### Films that contain niobium compared by work function, density of states near the Fermi level and surface energy

The table covers 12 films that contain niobium. For each one it lists the work function, density of states near the Fermi level and surface energy, as calculated in VASP with PBE.

| crystal | crystal structure | film | work function (eV) | DOS within 0.2 eV of the Fermi level (states/eV per atom) | surface energy (J/m²) |
|---|---|---|---|---|---|
| TiNbCN(11-20) | R3m | 9.3 Å | 3.6 | 0.37 | 2.7 |
| TiTa2NbC4(11-20) | R3m | 6.3 Å | 4.1 | 0.45 | 3.3 |
| TaNb2N3(10-10) | P-62m | 13.4 Å | 4.0 | 0.37 | 2.5 |
| NbReSi(10-10) | P-62m | 6.0 Å | 4.4 | 1.02 | 2.7 |
| NbW6(110) | C2/m | 13.2 Å | 4.6 | 0.63 | 3.4 |
| Ta2NbN3(10-10) | P-62c | 9.1 Å | 4.5 | 0.47 | 3.0 |
| NbReSi4(100) | C2/m | 15.9 Å | 5.1 | 0.40 | 1.9 |
| NbSi2(0001) | P6_222 | 11.0 Å | 4.1 | 0.78 | 2.3 |
| NbVN2(11-20) | P3m1 | 9.3 Å | 3.8 | 0.75 | 1.4 |
| NbW(001) | P2_1/m | 15.9 Å | 3.7 | 0.80 | 2.7 |
| TaNbWC3(010) | Imm2 | 6.7 Å | 3.7 | 0.49 | 1.4 |
| NbPd3(100) | I4/mmm | 3.9 Å | 4.8 | 1.21 | 1.9 |

Among the crystals that contain tantalum, of which there are 4, the density of states near the Fermi level averages 0.45 states/eV per atom. The rest of the table averages 0.74 states/eV per atom. If you look for a link between density of states near the Fermi level and work function in these data, you will not find a clear one.